### Computed degree of spin polarisation near the Fermi level and density of states near the Fermi level of crystals of four elements

The degree of spin polarisation near the Fermi level and density of states near the Fermi level given here for 14 crystals of four elements were obtained by calculation, using r2SCAN as implemented in VASP. All crystal structures in this set come from an earlier relaxation with PBEsol.

```json
[
  {"crystal": "Co2NiPt4Ir", "structure": "P4/mmm", "degree of spin polarisation (%)": 24, "DOS within 0.2 eV of the Fermi level (states/eV per atom)": 0.707},
  {"crystal": "TaFePb2O6", "structure": "P4/mmm", "degree of spin polarisation (%)": 55, "DOS within 0.2 eV of the Fermi level (states/eV per atom)": 0.097},
  {"crystal": "ZrCo2SnH6", "structure": "Amm2", "degree of spin polarisation (%)": 32, "DOS within 0.2 eV of the Fermi level (states/eV per atom)": 0.160},
  {"crystal": "CoNiCu3Pt", "structure": "P4mm", "degree of spin polarisation (%)": 44, "DOS within 0.2 eV of the Fermi level (states/eV per atom)": 0.705},
  {"crystal": "ErCoAuB2", "structure": "I-4m2", "degree of spin polarisation (%)": 8, "DOS within 0.2 eV of the Fermi level (states/eV per atom)": 0.469},
  {"crystal": "TiCuPbH6", "structure": "F-43m", "degree of spin polarisation (%)": 81, "DOS within 0.2 eV of the Fermi level (states/eV per atom)": 0.400},
  {"crystal": "FePb2TeSe2", "structure": "P3m1", "degree of spin polarisation (%)": 91, "DOS within 0.2 eV of the Fermi level (states/eV per atom)": 0.510},
  {"crystal": "La2TiNiO6", "structure": "P4/mmm", "degree of spin polarisation (%)": 43, "DOS within 0.2 eV of the Fermi level (states/eV per atom)": 0.058},
  {"crystal": "CaCoNiAs2", "structure": "I-4m2", "degree of spin polarisation (%)": 21, "DOS within 0.2 eV of the Fermi level (states/eV per atom)": 0.418},
  {"crystal": "Ta4Co4NiRu", "structure": "P4/mmm", "degree of spin polarisation (%)": 25, "DOS within 0.2 eV of the Fermi level (states/eV per atom)": 0.589},
  {"crystal": "MnNi5PdPt", "structure": "Pmmm", "degree of spin polarisation (%)": 63, "DOS within 0.2 eV of the Fermi level (states/eV per atom)": 0.885},
  {"crystal": "LaLuFe2O6", "structure": "R32", "degree of spin polarisation (%)": 31, "DOS within 0.2 eV of the Fermi level (states/eV per atom)": 0.348},
  {"crystal": "MnAlCoNi", "structure": "P4mm", "degree of spin polarisation (%)": 16, "DOS within 0.2 eV of the Fermi level (states/eV per atom)": 0.347},
  {"crystal": "CaCoNiSb2", "structure": "I-4m2", "degree of spin polarisation (%)": 29, "DOS within 0.2 eV of the Fermi level (states/eV per atom)": 0.483}
]
```

The degree of spin polarisation near the Fermi level ranges from 8 % for ErCoAuB2 to 91 % for FePb2TeSe2. Comparing the density of states near the Fermi level with the degree of spin polarisation near the Fermi level across the table, no clear pattern appears. The mean degree of spin polarisation near the Fermi level is 76 % for the 3 crystals that contain lead and 31 % for all the others.